# Point defects in crystals that contain yttrium compared by maximum atomic spin moment, gap between filled and empty levels, substitution energy and change in volume per atom

We use VASP 6.6.1 to calculate, with r2SCAN, the maximum atomic spin moment, gap between filled and empty levels, substitution energy and change in volume per atom of 8 point defects in crystals that contain yttrium. The table collects the results.

```
crystal    crystal structure                      defect  max. spin moment of an atom (μB)  gap between filled and empty levels (eV)  substitution energy (eV)  change in volume (%)
LaY2Sc3O9                 Cm  Ca-doped, cell of 30 atoms                               0.5                                      0.30                      3.80                  0.93
LaY2AlO6                  R3  Sr-doped, cell of 30 atoms                               0.1                                      0.06                      4.58                  0.66
YVO4                I4_1/amd  Ge-doped, cell of 36 atoms                               0.2                                      0.14                      5.57                  0.35
YNbO4                   P2/c   W-doped, cell of 24 atoms                               0.7                                      0.52                      3.25                  0.05
Y3InN4                  R-3m  Cd-doped, cell of 32 atoms                               0.1                                      0.00                      5.78                 -0.43
YAlN2                   R-3m  Zn-doped, cell of 28 atoms                               0.1                                      0.00                      4.10                 -2.47
Y2TaNbO8                  C2  Zr-doped, cell of 24 atoms                               0.7                                      0.45                      1.88                 -2.51
Y2PF3                   Cmmm   C-doped, cell of 24 atoms                               0.4                                      1.10                      3.57                 -3.89
```

Where the maximum atomic spin moment is larger, the gap between filled and empty levels tends to be larger too. Compare Zr-doped Y2TaNbO8 and C-doped Y2PF3. The maximum atomic spin moment of Zr-doped Y2TaNbO8 is larger, 0.7 μB against 0.4 μB, but its gap between filled and empty levels is smaller: 0.45 eV against 1.10 eV.

All defects here carry no charge. We compute their energies for atoms exchanged with the pure elements.